**Densities of states near the Fermi level for crystals that contain titanium**

This table holds calculated densities of states near the Fermi level for 14 crystals that contain titanium. The calculations used r2SCAN as implemented in the unnamed plane-wave code. Geometries come from an earlier relaxation with PBEsol. The mean atomic mass is not a calculated result. It follows from the formula.

```
crystal,mean atomic mass (u),DOS within 0.2 eV of the Fermi level (states/eV per atom)
TiAl2Ni (Pmc2_1),40.1,0.72
TiNbSi2 (Immm),49.2,0.44
Sr2TiNbO6 (P4/mmm),41.2,0.20
TiNiBi2Te6 (R3),129.0,0.22
TiPbTeO2 (I4mm),82.9,0.26
ZrHfTiN3 (Imm2),59.9,0.37
ZrTiSi2 (P2_1/m),48.8,0.26
TiTaC2 (R-3m),63.2,0.27
Ti2VCN2 (P3m1),31.1,0.43
TiVGe4 (F222),64.9,0.42
Ti3NbCN3 (Cm),36.3,0.37
ZrTi3Si3Ge (Pm),49.0,0.34
Zr2Ti3 (Cm),65.2,1.00
TiZn2Ge (P4/mmm),62.8,0.29
```

Sr2TiNbO6 sits at the bottom in density of states near the Fermi level with 0.20 states/eV per atom. Zr2Ti3 sits at the top with 1.00 states/eV per atom. Sorting by the mean atomic mass gives no recognizable order in the density of states near the Fermi level.